A survey of maximum shift of a host atom, defect formation energy and outward shift of the neighbours in point defects in crystals that contain tungsten

All entries in the table below, the maximum shift of a host atom, defect formation energy and outward shift of the neighbours of 7 point defects in crystals that contain tungsten, are results of calculations with PBEsol performed in GPAW.

```
crystal  crystal structure                                                            defect  max. shift of a host atom (Å)  defect formation energy (eV)  mean outward shift of neighbours (Å)
WMoO6                 P4cc                                       W vacancy, cell of 31 atoms                            0.2                          18.7                                 −0.01
WSe2                     –                         Se-on-W antisite, sheet, cell of 36 atoms                            0.2                           5.7                                  0.11
RbW2O6               Fm-3m                                       W vacancy, cell of 35 atoms                            0.2                          12.7                                  0.14
WPCl                     –                         P-on-Cl antisite, sheet, cell of 36 atoms                            0.0                           1.5                                 −0.05
W2MoSi6               Fmmm  Mo-on-Si antisite (next to 3 Mo, 5 Si and 2 W), cell of 27 atoms                            0.0                           3.9                                  0.02
Nb2W3               I4/mmm                         W vacancy (next to 8 W), cell of 24 atoms                            0.0                           4.7                                 −0.04
WSi2                I4/mmm                                W-on-Si antisite, cell of 27 atoms                            0.0                           3.4                                  0.02
```

Of the crystals in the table, the W vacancy in WMoO6 has the highest defect formation energy, at 18.7 eV, and the P-on-Cl antisite in WPCl the lowest, at 1.5 eV. Crystals with a higher defect formation energy mostly show a larger maximum shift of a host atom too, even if a few do not follow this pattern. The defects are neutral, and their energies refer to atoms exchanged with the pure elements.